Each row of the table is one of 10 films with (110) faces that contain gold, and the columns give its work function and surface energy. The numbers were calculated in VASP 6.6.1 with PBE.

```
crystal	crystal structure	film	work function (eV)	surface energy (J/m²)
LaAu2Sn(110)	Heusler	10.3 Å	3.632	0.713
InAuSn(110)	I4mm	11.6 Å	4.218	0.281
Ga2Au(110)	antifluorite	11.0 Å	4.418	0.654
Zn2CoAu(110)	P4/mmm	4.4 Å	4.498	0.905
MnCo2Au(110)	Pmm2	6.4 Å	4.653	1.477
CuAu(110)	P4/mmm	10.3 Å	4.808	1.120
CoAu(110)	P4/mmm	9.8 Å	4.826	1.314
VAu4(110)	I4/m	4.6 Å	4.903	0.943
NiAu(110)	P4/mmm	8.3 Å	5.100	1.296
AuPt(110)	P4/mmm	10.1 Å	5.569	1.332
```

As a rule, the work function is larger where the surface energy is higher. This is a tendency, not a strict law. MnCo2Au(110) and VAu4(110) go against this tendency. MnCo2Au(110) has the higher surface energy of the two (1.477 J/m² against 0.943 J/m²), yet its work function (4.653 eV) is smaller than that of VAu4(110) (4.903 eV). The largest work function here is that of AuPt(110), 5.569 eV, and the smallest is that of LaAu2Sn(110), 3.632 eV.